Below you'll find the band gap, lattice parameter b and lattice parameter a of 10 crystals of space group P2/m that contain oxygen. Everything was calculated in VASP at the LDA level. The mean atomic mass follows directly from the chemical formula, so no calculation was needed for it.

| crystal | band gap (eV) | mean atomic mass (u) | b (Å) | a (Å) |
|---|---|---|---|---|
| Si3GeO8 | 4.0 | 23.74 | 2.73 | 4.22 |
| ZrTi3O8 | 2.0 | 30.23 | 3.01 | 4.61 |
| Mg4ZnCdO6 | 2.6 | 30.92 | 3.01 | 5.23 |
| HfSi3O8 | 1.7 | 32.56 | 2.80 | 4.30 |
| ZrGe3O8 | 1.5 | 36.43 | 2.96 | 4.49 |
| HfTi3O8 | 2.0 | 37.51 | 3.00 | 4.60 |
| AlInCu2O4 | 1.3 | 41.61 | 3.03 | 5.36 |
| HfNbV2O8 | 0.0 | 41.77 | 3.01 | 4.61 |
| LaYCu2O4 | 2.2 | 52.36 | 3.63 | 5.95 |
| TiIr3O8 | 0.0 | 62.71 | 3.11 | 4.48 |

In most cases, a crystal with a larger lattice parameter a also has a larger lattice parameter b. ZrTi3O8 and TiIr3O8 don't follow the trend. The lattice parameter a of ZrTi3O8 is 4.61 Å, that of TiIr3O8 4.48 Å, yet ZrTi3O8 has the smaller lattice parameter b: 3.01 Å against 3.11 Å. Of all the crystals listed, LaYCu2O4 comes out with the largest lattice parameter a, 5.95 Å, while Si3GeO8 has the smallest, 4.22 Å. Keep in mind that LDA tends to give band gaps that are smaller than the measured values. These calculations don't show which of the crystals can be made. A few of them are known only on paper.